For 14 crystals of three elements, we calculated the densities of states near the Fermi level with LDA in FLEUR, and the results are listed in the table. The crystal structures were relaxed beforehand with a different method, PBE. The mean atomic mass follows from the formula of each crystal and was not calculated.

```
crystal   structure  mean atomic mass (u)  DOS within 0.2 eV of the Fermi level (states/eV per atom)
BaTiN2        P-6m2                  53.3                                                       0.78
TiCr2Si6       C222                  35.6                                                       0.57
ZrRuN2        P-3m1                  55.1                                                       0.72
PdIrRe6       P-6m2                 177.0                                                       0.49
MgIn3Pt2        R3m                 126.5                                                       0.45
Hf5C2N3        R-3m                  95.8                                                       0.23
ZrNbO4       P4/mmm                  41.4                                                       0.74
Zr3CN           R3c                  59.9                                                       0.78
ZrTiSi2      P2_1/m                  48.8                                                       0.32
VWN2         P4/mmm                  65.7                                                       0.82
AlInBi2        R-3m                 139.9                                                       0.62
NiPd2Si6      P-3m1                  48.9                                                       0.34
LuOs2Si2     I4/mmm                 122.3                                                       0.59
NiIrW2         Pmmm                 154.6                                                       0.73
```

- The highest density of states near the Fermi level in the table belongs to VWN2, at 0.82 states/eV per atom, and the lowest to Hf5C2N3, at 0.23 states/eV per atom.
- If you look for a link between mean atomic mass and density of states near the Fermi level in these data, you will not find a clear one.
- It helps to group the crystals. Those that contain silicon, 4 in all, have a mean density of states near the Fermi level of 0.45 states/eV per atom, while the others come to 0.64 states/eV per atom.